**Results table: density, mean nearest-neighbour distance and formation energy of crystals of space group I4/mmm**

Calculated with PET-OMat-S in UPET, the density, mean nearest-neighbour distance and formation energy of 10 crystals of space group I4/mmm are collected in the table below. The column for mean atomic mass follows from each formula and is not an output of the calculations.

```
crystal     density (g/cm³)  mean nearest-neighbour distance (Å)  formation energy (eV/atom)  mean atomic mass (u)
Hf2Cu                  12.5                                2.842                     -0.1631                 140.2
Na5Sr2Bi3               4.2                                3.397                     -0.4914                  91.7
LaCeB8C4                5.3                                1.768                     -0.0090                  29.5
LaCo2Ge2                7.7                                2.528                     -0.5887                  80.4
CaIn                    4.5                                3.306                     -0.4925                  77.4
Co2NiPt                12.7                                2.562                     -0.0710                  92.9
InAg4Sn2Sb              7.6                                2.907                      0.1608                 113.2
TaAl2Ni                 8.2                                2.755                     -0.0974                  73.4
Co2NiPtSi8              6.0                                2.344                     -0.4421                  49.7
CaCu2P2                 4.8                                2.483                     -0.5874                  45.8
```

At the top of the mean nearest-neighbour distance range sits Na5Sr2Bi3 with 3.397 Å. At the bottom is LaCeB8C4 with 1.768 Å. Mean nearest-neighbour distance and mean atomic mass tend to rise together here, with some exceptions. One exception: Na5Sr2Bi3 has the larger mean nearest-neighbour distance (3.397 Å against 2.842 Å for Hf2Cu), yet its mean atomic mass (91.7 u) is lower than that of Hf2Cu (140.2 u).